# Calculated c-axis Drude plasma energy, electron mean free path at 300 K and phonon-limited resistivity at 300 K for crystals of space group I4/mmm

Calculated c-axis Drude plasma energy, electron mean free path at 300 K and phonon-limited resistivity at 300 K for 10 crystals of space group I4/mmm are tabulated here. Method: PBEsol, program: unnamed code.

```
crystal   c-axis Drude plasma energy (eV)  electron mean free path at 300 K (nm)  resistivity from phonons at 300 K (μΩ cm)
LaRu2Ge2                             5.50                                   9.56                                      17.45
LaRu2Si2                             5.68                                  10.45                                      15.40
Zr2TiN3                              5.79                                   3.32                                      25.52
Hf2TaC3                              5.81                                   9.30                                      14.68
VW2                                  6.84                                  23.55                                       3.90
ZrTa2C3                              6.85                                   5.02                                      19.02
Cu3Pd                                7.46                                  41.40                                       2.15
Pt2Sn                                8.50                                  20.72                                       4.87
Au                                   8.90                                  36.44                                       2.38
Pt                                  10.57                                  10.24                                       4.29
```

- The electron mean free path at 300 K is longest for Cu3Pd and shortest for Zr2TiN3, at 41.40 nm and 3.32 nm.
- As a rule, though not without exceptions, a crystal with a longer electron mean free path at 300 K has a lower phonon-limited resistivity at 300 K.
- The comparison between LaRu2Ge2 and Hf2TaC3 breaks the pattern. The electron mean free path at 300 K is 9.56 nm for LaRu2Ge2 and 9.30 nm for Hf2TaC3, but the phonon-limited resistivity at 300 K of LaRu2Ge2, 17.45 μΩ cm, is higher than the 14.68 μΩ cm found for Hf2TaC3.